For 16 crystals that contain barium, the formation energy and density were calculated with PBE using VASP, and the results are collected in the following table.

\begin{tabular}{lrr}
\hline
crystal & formation energy (eV/atom) & density (g/cm³) \\
\hline
Ba6LiSc (P-6m2) & 0.20 & 3.6 \\
BaMgB8 (Pmn2\_1) & -0.05 & 3.8 \\
BaNi2SiPb (I4mm) & -0.31 & 7.2 \\
BaSrBi2Sb2 (Cm) & -0.56 & 6.5 \\
Ba3Hg3As2P (P-6) & -0.65 & 7.4 \\
BaCoSnS4 (I-4) & -0.75 & 3.7 \\
BaSrSb (Imm2) & -0.84 & 4.6 \\
BaPtSb (P-6m2) & -0.93 & 8.3 \\
Ba5Sr3Zn4S12 (Pm) & -1.66 & 4.2 \\
Ba2ZnSeO6 (Fm-3m) & -1.70 & 6.4 \\
BaTi4Pb3O12 (I4mm) & -2.53 & 6.7 \\
BaHfSO2 (P4mm) & -2.82 & 6.3 \\
BaSc2TiO6 (R32) & -3.04 & 4.5 \\
Ba2ScNbO6 (Pmm2) & -3.08 & 5.8 \\
BaSrCl2F2 (Imma) & -3.27 & 4.1 \\
BaMgF4 (P4/mmm) & -3.46 & 4.4 \\
\hline
\end{tabular}

As far as this table shows, the density cannot be told from the formation energy. BaPtSb has the highest density in the table, 8.3 g/cm³, and Ba6LiSc the lowest density, 3.6 g/cm³. Volumes from PBE tend to be slightly larger than measured ones, which makes the densities slightly too low.